## Band gaps in crystals of space group P31m

Calculations with r2SCAN, performed in VASP, provide the band gaps of 10 crystals of space group P31m, which are shown in the table. The crystal structures were relaxed beforehand with a different method, LDA. The mean atomic mass needs no calculation, since it is determined by the formula of each crystal. These calculations say nothing about whether every crystal listed can actually be made, and some exist only on paper.

```json
[
  {"crystal": "Sc2AlIn3N6", "band gap (eV)": 2.00, "mean atomic mass (u)": 45},
  {"crystal": "AlIn3B2N6", "band gap (eV)": 1.27, "mean atomic mass (u)": 40},
  {"crystal": "Al5InSb6", "band gap (eV)": 1.24, "mean atomic mass (u)": 82},
  {"crystal": "ScIn5N6", "band gap (eV)": 1.11, "mean atomic mass (u)": 59},
  {"crystal": "AlGa2In3N6", "band gap (eV)": 1.08, "mean atomic mass (u)": 50},
  {"crystal": "Hf3TiSi2C6", "band gap (eV)": 0.80, "mean atomic mass (u)": 59},
  {"crystal": "Cd2Hg3PbSe3S3", "band gap (eV)": 0.66, "mean atomic mass (u)": 114},
  {"crystal": "GaIn5N6", "band gap (eV)": 0.42, "mean atomic mass (u)": 61},
  {"crystal": "Hf3Ti2SiC6", "band gap (eV)": 0.00, "mean atomic mass (u)": 61},
  {"crystal": "CdHg3Pb2Se3S3", "band gap (eV)": 0.00, "mean atomic mass (u)": 122}
]
```

In general, the mean atomic mass is lower where the band gap is larger, with some exceptions. Not every pair follows this rule. With 1.24 eV against 0.80 eV, Al5InSb6 has a larger band gap than Hf3TiSi2C6, but its mean atomic mass is higher: 82 u compared with 59 u. The same kind of departure appears when Cd2Hg3PbSe3S3 is compared with Hf3Ti2SiC6. At 0.66 eV, the band gap of Cd2Hg3PbSe3S3 is larger than that of Hf3Ti2SiC6, which is 0.00 eV, but the mean atomic mass of Cd2Hg3PbSe3S3, at 114 u, is higher than the value of 61 u for Hf3Ti2SiC6. Averaged over the 4 crystals that contain aluminium, the band gap is 1.40 eV. For the remaining crystals the mean is 0.50 eV.